Effective hole masses across crystals that contain yttrium

For 7 crystals that contain yttrium, the effective hole masses were calculated with rSCAN using VASP, and the results are collected below. All calculations start from structures that had already been relaxed with PBEsol. The mean atomic mass in the table is not a calculated result. It follows directly from the formula.

```
crystal              mean atomic mass (u)  hole mass (mₑ)
YNbO4 (Cmmm)                        40.97            2.30
LaYAl2O6 (Fm-3m)                    37.78            0.81
LuYAl2O6 (Fm-3m)                    41.38            0.75
YScAl2O6 (Fm-3m)                    28.38            0.69
Y2In3N5 (I4/mmm)                    59.23            0.65
YSc2In2N5 (R3m)                     47.85            0.43
Rb2LuYMg8Sb8 (C2/m)                 80.17            0.21
```

Looking at the effective hole mass, Rb2LuYMg8Sb8 is at the low end of the table with 0.21 mₑ and YNbO4 at the high end with 2.30 mₑ. Crystals with a higher mean atomic mass mostly have a smaller effective hole mass. YNbO4 does not fit this tendency. Its mean atomic mass is higher than that of YScAl2O6 (40.97 u against 28.38 u), yet its effective hole mass is larger (2.30 mₑ against 0.69 mₑ).